### Elastic constant C44 and longitudinal speed of sound of crystals that contain bismuth

Calculations with PBEsol in VASP 6.6.1 gave the elastic constant C44 and longitudinal speed of sound of the 8 crystals that contain bismuth listed here.

```
crystal,structure,C44 (GPa),longitudinal speed of sound (km/s)
ScAlBi2O6,P-6m2,82,5.6
K2TaBiO6,Fm-3m,78,6.4
CsBiO3,cubic perovskite,58,4.7
PtBiSe,P2_13,32,3.6
Cs2NaBiCl6,Fm-3m,7,3.0
LaPtBi,half-Heusler,31,3.5
PdBi2,I4/mmm,17,2.8
GaBi,wurtzite,18,3.1
```

No crystal in the table exceeded K2TaBiO6 in longitudinal speed of sound, which came to 6.4 km/s, and none fell below PdBi2, at 2.8 km/s. A higher elastic constant C44 mostly went together with a higher longitudinal speed of sound. The tendency did not hold for ScAlBi2O6 and K2TaBiO6. With a higher elastic constant C44 (82 GPa against 78 GPa), ScAlBi2O6 nevertheless had the lower longitudinal speed of sound of the two (5.6 km/s against 6.4 km/s). Divided into the 3 crystals that contain oxygen and the remaining ones, the table gave mean values of longitudinal speed of sound of 5.6 km/s and 3.2 km/s.